# Calculated Fermi velocity and volume per atom of crystals with the Heusler structure that contain iridium

The Fermi velocity and volume per atom of 10 crystals with the Heusler structure that contain iridium were calculated with r2SCAN, using VASP, and are collected in the table.

| crystal | mean Fermi velocity (×10⁵ m/s) | volume per atom (Å³) |
|---|---|---|
| MgIr2Si | 3.6 | 13.371 |
| NbCo2Ir | 3.1 | 13.661 |
| LiGa2Ir | 8.7 | 13.700 |
| MgIr2Ge | 3.2 | 14.113 |
| Ti2NiIr | 3.2 | 14.214 |
| LiIr2Sn | 10.3 | 14.687 |
| Ta2NbIr | 3.4 | 16.705 |
| LiIn2Ir | 9.4 | 17.056 |
| Lu2NiIr | 6.6 | 18.236 |
| Dy2NiIr | 1.0 | 19.268 |

No consistent trend connects the Fermi velocity with the volume per atom in the table. The largest volume per atom belongs to Dy2NiIr (19.268 Å³) and the smallest to MgIr2Si (13.371 Å³). For the 3 crystals that contain nickel, the mean volume per atom is 17.239 Å³. The remaining crystals give 14.756 Å³.